# The lattice parameter a and density of crystals of the Cu3Au type that contain aluminium

For 19 crystals of the Cu3Au type that contain aluminium, the lattice parameter a and density were calculated with r2SCAN using the unnamed code, and the results are given in the following table.

| crystal | a (Å) | density (g/cm³) |
|---|---|---|
| AlCu3 | 3.642 | 7.482 |
| Al3Rh | 3.845 | 5.371 |
| Al3Cu | 3.887 | 4.087 |
| Al3Pt | 3.899 | 7.732 |
| Zn3Al | 3.902 | 6.235 |
| Al3Mo | 3.923 | 4.865 |
| AlMo3 | 3.952 | 8.471 |
| TiAl3 | 3.955 | 3.456 |
| LiAl3 | 4.000 | 2.281 |
| Ti3Al | 4.042 | 4.291 |
| HfAl3 | 4.062 | 6.429 |
| ZrAl3 | 4.085 | 4.194 |
| ScAl3 | 4.085 | 3.066 |
| LuAl3 | 4.158 | 5.910 |
| Al3In | 4.197 | 4.396 |
| YAl3 | 4.244 | 3.685 |
| CeAl3 | 4.321 | 4.550 |
| Zr3Al | 4.376 | 5.958 |
| AlIn3 | 4.578 | 6.427 |

Of the crystals in the table, AlIn3 had the largest lattice parameter a, at 4.578 Å, and AlCu3 the smallest, at 3.642 Å. The values did not reveal any clear connection between the lattice parameter a and the density. The density of HfAl3 was 6.429 g/cm³ and that of ScAl3 was 3.066 g/cm³, a clear difference, while their lattice parameter a was nearly equal at 4.062 Å and 4.085 Å. The series TiAl3 3.955 Å, ZrAl3 4.085 Å, HfAl3 4.062 Å differed only in one element, taken from successive rows of the same group, yet the lattice parameter a went up at some steps and down at others.